For 13 germanium-doped crystals, substitution energy and density of states near the Fermi level were computed at the r2SCAN level using the unnamed plane-wave code and are summarized in the table.

```
crystal    crystal structure                      defect  substitution energy (eV)  DOS within 0.4 eV of the Fermi level (states/eV per atom)
Co3NiSi8                Pmmm  Ge-doped, cell of 24 atoms                      0.79                                                        0.2
TiTaSi4                 Amm2  Ge-doped, cell of 30 atoms                      0.47                                                        0.4
AlCo               CsCl type  Ge-doped, cell of 32 atoms                      1.24                                                        0.5
AlRu               CsCl type  Ge-doped, cell of 32 atoms                      0.54                                                        0.7
YSi2                I4_1/amd  Ge-doped, cell of 30 atoms                      0.11                                                        0.4
InAs               rock salt  Ge-doped, cell of 32 atoms                      0.83                                                        0.5
Mo5Si3                I4/mcm  Ge-doped, cell of 48 atoms                      0.99                                                        0.6
ZrTiSi4                 Amm2  Ge-doped, cell of 30 atoms                      0.19                                                        0.3
Hf3Si2                P4/mbm  Ge-doped, cell of 30 atoms                      0.23                                                        0.6
TiCoNiSi6               P3m1  Ge-doped, cell of 36 atoms                      0.66                                                        0.2
ThAl2            cubic Laves  Ge-doped, cell of 24 atoms                      0.03                                                        0.7
Mn3SnC                 Pm-3m  Ge-doped, cell of 40 atoms                      1.98                                                        0.6
Ga3In5Ir4              P-43m  Ge-doped, cell of 24 atoms                      0.34                                                        0.4
```

Ge-doped Mn3SnC has the highest substitution energy in the table (1.98 eV), and Ge-doped ThAl2 has the lowest substitution energy (0.03 eV). No correlation between substitution energy and density of states near the Fermi level can be identified from these values.

All defects are neutral, and their energies refer to exchange of atoms with the pure elements.